**Distance to the site's neighbours, change in volume per atom and substitution energy across antimony-doped crystals**

Let me start with what is in the table: 9 antimony-doped crystals and their distance to the site's neighbours, change in volume per atom and substitution energy, each value from a GPAW 26.7.0 calculation with PBE.

```
crystal	crystal structure	defect	mean distance to neighbours (Å)	change in volume (%)	substitution energy (eV)
ZnHg4Te5	R3m	Sb-doped, cell of 30 atoms	2.7619	-0.380	0.895
Sc2MnSe4	I4_1/amd	Sb-doped, cell of 28 atoms	2.7343	2.585	1.685
SnC7	P-43m	Sb-doped, cell of 32 atoms	1.9406	0.279	1.184
GaAs	zinc blende	Sb-doped, cell of 32 atoms	2.6314	1.445	0.511
Si2GeC	P3m1	Sb-doped, cell of 36 atoms	2.5149	3.548	0.543
Al3Ga2InAs6	Cm	Sb-doped, cell of 24 atoms	2.6590	1.931	0.593
SiC	P6_3mc	Sb-doped, cell of 32 atoms	2.0748	2.929	4.668
ZnSe	wurtzite	Sb-doped, +2% biaxial strain in the (0001) plane, cell of 36 atoms	2.5994	0.772	2.404
SiGe	P-6m2	Sb-doped, cell of 32 atoms	2.6125	2.085	0.719
```

Here the distance to the site's neighbours doesn't say much about the change in volume per atom, and the two don't line up in any clear way. Similar distance to the site's neighbours doesn't mean similar change in volume per atom, as Sb-doped ZnHg4Te5 (2.7619 Å) and Sb-doped Sc2MnSe4 (2.7343 Å) show with a change in volume per atom of -0.380 % and 2.585 % respectively.